For 8 films that contain fluorine, the minimum direct gap, electron affinity, ionisation energy and surface energy were calculated with r2SCAN+D3(BJ) in the unnamed code. The values are collected in the following table.

| crystal | crystal structure | film | minimum direct gap (eV) | electron affinity (eV) | ionisation energy (eV) | surface energy (J/m²) |
|---|---|---|---|---|---|---|
| Li2SnF6(10-10) | P-31m | 8.7 Å | 6.6 | 2.80 | 9.3 | 0.49 |
| Li2VO2F(110) | C2/m | 7.9 Å | 0.7 | 2.55 | 3.2 | 1.49 |
| Ca2SF2(10-11) | P-3m1 | 9.0 Å | 1.4 | 0.91 | 2.3 | 1.48 |
| Li2ClF(110) | P4/mmm | 16.5 Å | 7.3 | 0.76 | 7.9 | -0.10 |
| BaCdPF(100) | P4/nmm | 8.7 Å | 1.4 | 2.27 | 3.7 | 0.87 |
| RbSrCO3F(11-20) | P-6m2 | 7.9 Å | 4.2 | 1.31 | 5.5 | 0.61 |
| CdF2(110) | fluorite | 21.0 Å | 3.8 | 4.05 | 7.6 | 0.82 |
| H4NF(10-10) | P6_3mc | 3.8 Å | 6.6 | 0.54 | 7.0 | 0.21 |

The table shows a tendency for the surface energy to be lower in crystals whose minimum direct gap is larger. With 7.3 eV, the minimum direct gap of Li2ClF(110) is the largest in the table. That of Li2VO2F(110), 0.7 eV, is the smallest.